Computed values of mean nearest-neighbour distance and maximum zone-centre phonon frequency without LO shift for crystals that contain indium

Calculated values of mean nearest-neighbour distance and maximum zone-centre phonon frequency without LO shift are given below for 13 crystals that contain indium. All were obtained with SevenNet-l3i5+D3(BJ) using SevenNet.

| crystal | structure | mean nearest-neighbour distance (Å) | max. phonon at Γ, no LO shift (cm⁻¹) |
|---|---|---|---|
| GaIn4BN6 | P3 | 1.87 | 832.3 |
| Al2GaInO6 | R3 | 1.91 | 689.6 |
| Mg2In2O5 | C2/m | 2.08 | 669.4 |
| ScInO3 | Cm | 2.07 | 637.5 |
| AlInP2 | R3m | 2.40 | 426.4 |
| GaInS2 | R3m | 2.43 | 312.2 |
| In4SbAs2P | Amm2 | 2.62 | 297.9 |
| GaInSe2 | Pm | 2.53 | 261.4 |
| GaInSe2 | R3m | 2.56 | 258.4 |
| GaInTe2 | R3m | 2.70 | 228.0 |
| InSe | R3m | 2.66 | 212.6 |
| GaIn2Sb3 | Cc | 2.71 | 197.9 |
| GaInSb2 | P-4m2 | 2.70 | 191.6 |

Among the crystals listed, GaIn4BN6 has the highest maximum zone-centre phonon frequency without LO shift, at 832.3 cm⁻¹, and GaInSb2 the lowest, at 191.6 cm⁻¹. The maximum zone-centre phonon frequency without LO shift is mostly lower where the mean nearest-neighbour distance is larger. This tendency is not followed by Mg2In2O5 and ScInO3. Although Mg2In2O5 has the larger mean nearest-neighbour distance (2.08 Å against 2.07 Å), its maximum zone-centre phonon frequency without LO shift is higher (669.4 cm⁻¹ against 637.5 cm⁻¹). Such calculations give no indication of whether every one of these crystals can be made, and some of them exist only on paper.